The following table gives the gap between filled and empty levels and maximum atomic spin moment of 8 point defects in crystals that contain germanium, as calculated in Quantum ESPRESSO 7.5 with PBEsol.

```
crystal      crystal structure                               defect  gap between filled and empty levels (eV)  max. spin moment of an atom (μB)
Zn2GeSnO6                   R3  Zn-on-Ge antisite, cell of 40 atoms                                     0.000                              0.15
Ge2SiN4                     Cc           In-doped, cell of 28 atoms                                     0.000                              0.11
K2GeF6                   P-3m1          K vacancy, cell of 26 atoms                                     0.000                              0.06
Si3Ge3N8                    R3         Si vacancy, cell of 27 atoms                                     0.000                              0.46
Si2GeO6                     C2                              12.5% B                                     0.120                              0.17
Si3GeO8                    P-4           Ga-doped, cell of 24 atoms                                     0.242                              0.34
TiSiGe2N4O2                 P1                              12.5% C                                     0.900                              0.38
HfGe3O8                   Cmmm                              12.5% N                                     0.981                              0.66
```

The gap between filled and empty levels and the maximum atomic spin moment mostly move in the same direction. A crystal with a larger gap between filled and empty levels usually also has a larger maximum atomic spin moment. One exception: Si2GeO6 with 12.5% B has a larger gap between filled and empty levels than the Si vacancy in Si3Ge3N8 (0.120 eV against 0.000 eV), while the maximum atomic spin moment of Si2GeO6 with 12.5% B is smaller (0.17 μB against 0.46 μB). The mean gap between filled and empty levels is 0.449 eV for the 5 crystals that contain oxygen, and 0.000 eV for all the others.